Zirconium-doped crystals: calculated substitution energy and gap between filled and empty levels

We calculated the substitution energy and gap between filled and empty levels of 8 zirconium-doped crystals with r2SCAN+D3(BJ) in VASP, and the table collects the results.

```
crystal,crystal structure,defect,substitution energy (eV),gap between filled and empty levels (eV)
TiSnSeS3,P3m1,"Zr-doped, cell of 36 atoms",-0.9,0.20
HfSnS4,P3m1,"Zr-doped, cell of 24 atoms",0.1,1.45
HfS3,P2_1/m,"Zr-doped, cell of 48 atoms",-0.1,1.45
Hf2Se3S,P3m1,"Zr-doped, cell of 24 atoms",0.0,0.74
WS2,P6_3/mmc,"Zr-doped, cell of 24 atoms",-0.7,0.00
HfIN,R-3m,"Zr-doped, cell of 24 atoms",0.0,1.19
TiSn2S6,P-3m1,"Zr-doped, cell of 36 atoms",-3.2,0.71
TiS3,P2_1/m,"Zr-doped, cell of 32 atoms",-1.0,0.62
```

- Of the crystals listed, 4 contain hafnium. Their mean gap between filled and empty levels is 1.21 eV, compared with 0.38 eV for the others.
- The substitution energy and the gap between filled and empty levels tend to rise together: a higher substitution energy usually means a larger gap between filled and empty levels.
- For Zr-doped WS2 and Zr-doped TiSn2S6, the substitution energy is -0.7 eV and -3.2 eV, and the gap between filled and empty levels is 0.00 eV and 0.71 eV. Here the crystal with the higher substitution energy has the smaller gap between filled and empty levels, against the tendency.

Defect energies are given for neutral defects, with atoms exchanged with the pure elements.